Below are the elastic constant C11 and bulk modulus of 8 crystals that contain phosphorus. The values are results of MACE-MPA-0 calculations carried out with MACE 0.3.16.

| crystal | structure | C11 (GPa) | bulk modulus (GPa) |
|---|---|---|---|
| Ga5InAs4P2 | R3 | 111.2 | 66 |
| Cu3Sb2P4 | P-43m | 82.4 | 64 |
| Al7As3P4 | R3m | 152.2 | 90 |
| Mg4PbBi2P2 | P4/mmm | 66.0 | 42 |
| CaZn2AsP | P3m1 | 117.0 | 60 |
| NbPO5 | P4/nmm | 255.4 | 93 |
| TaNb2MoP4 | P-6m2 | 327.1 | 209 |
| CaCd2SbP | P3m1 | 73.1 | 42 |

Crystals with a higher elastic constant C11 mostly also have a higher bulk modulus. This does not hold for CaZn2AsP and Ga5InAs4P2: CaZn2AsP has the higher elastic constant C11 of the two, 117.0 GPa compared with 111.2 GPa, while its bulk modulus of 60 GPa is lower than the 66 GPa of Ga5InAs4P2.